Films that contain indium and their electron affinity and ionisation energy

This section treats 11 films that contain indium. The table gives their electron affinity and ionisation energy, each computed with r2SCAN+D3(BJ) in the unnamed code.

```
crystal           crystal structure                     film  electron affinity (eV)  ionisation energy (eV)
Hf2InPt2Sb(110)               I-42d                    4.5 Å                    4.05                     4.1
ScInN2(11-20)                  R-3m                   11.5 Å                    3.54                     4.2
Ga2InN3(110)                      –  10 Å, In at the surface                    4.32                     4.8
Sc4InN5(100)                   C2/m                   18.4 Å                    3.26                     3.3
ZnAlInO4(11-20)                 R3m                    4.9 Å                    4.07                     5.8
GaInP2(11-20)                  P3m1                   10.0 Å                    3.81                     5.5
Lu3InN4(010)                   C2/m                    8.3 Å                    2.92                     3.5
YGaIn2N4(010)                    Cm                    5.4 Å                    3.76                     4.6
ScAl2InN4(11-20)               P3m1                    8.3 Å                    3.15                     4.9
GaInS3(11-20)                   R3c                    6.4 Å                    4.86                     6.5
AlGaInAs3(010)                 Imm2                   10.4 Å                    4.16                     5.2
```

GaInS3(11-20) shows the highest ionisation energy in the table (6.5 eV), while Sc4InN5(100) shows the lowest (3.3 eV). Crystals with a higher ionisation energy mostly have a larger electron affinity as well.

Compare ScAl2InN4(11-20) with Hf2InPt2Sb(110). The ionisation energy of ScAl2InN4(11-20) is higher (4.9 eV against 4.1 eV), while its electron affinity is smaller (3.15 eV against 4.05 eV). Likewise, GaInP2(11-20) reaches a higher ionisation energy than Ga2InN3(110) (5.5 eV versus 4.8 eV) and still has a smaller electron affinity, with 3.81 eV against 4.32 eV.